This section reports the effective hole mass, effective electron mass and band gap of 8 crystals that contain bromine. The values were calculated with GPAW 26.7.0, using PBE+D3. The geometries were taken from an earlier relaxation with PBE+D3(BJ). Mean atomic masses were derived from the formulas and are not outputs of the calculations. Whether each of these crystals can be synthesised is not established by such calculations. Some are known only as hypothetical structures.

| crystal | mean atomic mass (u) | hole mass (mₑ) | electron mass (mₑ) | band gap (eV) |
|---|---|---|---|---|
| In2SbBr (Cm) | 107.8 | 0.508 | 0.220 | 0.374 |
| BiSBr (Pnma) | 107.0 | 0.729 | 0.386 | 1.900 |
| Bi4S4Br3Cl (Pm) | 103.3 | 0.820 | 0.429 | 1.865 |
| Bi2S2BrCl (Pmn2_1) | 99.6 | 0.753 | 0.440 | 1.858 |
| Bi4S4BrCl3 (Pm) | 95.9 | 0.722 | 0.487 | 1.823 |
| Al2SbBr (Cm) | 63.9 | 0.748 | 0.488 | 0.394 |
| LiAsBr4 (C2/m) | 66.9 | 0.947 | 0.544 | 1.935 |
| BrF3 (Cmc2_1) | 34.2 | 2.090 | 1.490 | 2.080 |

In general, the effective hole mass is larger where the band gap is larger. A counterexample is BiSBr, whose band gap (1.900 eV) is larger than that of Bi2S2BrCl (1.858 eV) but whose effective hole mass (0.729 mₑ) is smaller than the value for Bi2S2BrCl (0.753 mₑ).